**Crystals that contain lithium: density, elastic constant C11 and elastic constant C44**

Each row of the table belongs to one of 9 crystals that contain lithium and gives density, elastic constant C11 and elastic constant C44, calculated with MACE-MPA-0+D3(BJ) in MACE.

| crystal | structure | density (g/cm³) | C11 (GPa) | C44 (GPa) |
|---|---|---|---|---|
| LiTaNbAgO6 | R3 | 6.880 | 224.7 | 53.44 |
| Li2TaPO6 | R3 | 5.599 | 279.4 | 28.91 |
| LiMg2AlSe4 | I-42m | 3.405 | 59.9 | 27.60 |
| Li7Au2N3 | R-3m | 5.979 | 141.7 | 27.12 |
| LiScO2 | P4_12_12 | 2.725 | 84.7 | 27.04 |
| KLiO2 | P6_3/mmc | 2.449 | 44.7 | 23.80 |
| LiInSe2 | P-4m2 | 4.567 | 69.7 | 21.74 |
| LiAgCl2 | P4/mmm | 3.950 | 55.6 | 10.78 |
| Li2PdH4 | I4/mmm | 3.292 | 102.2 | 9.69 |

Of the crystals in the table, LiTaNbAgO6 has the highest density, 6.880 g/cm³, and KLiO2 the lowest density, 2.449 g/cm³. On the whole, the crystals with a higher elastic constant C11 are also those with a higher density, with some exceptions. LiScO2 runs against this: its elastic constant C11 is higher than that of LiAgCl2 (84.7 GPa against 55.6 GPa), yet its density, 2.725 g/cm³, is lower than the 3.950 g/cm³ of LiAgCl2.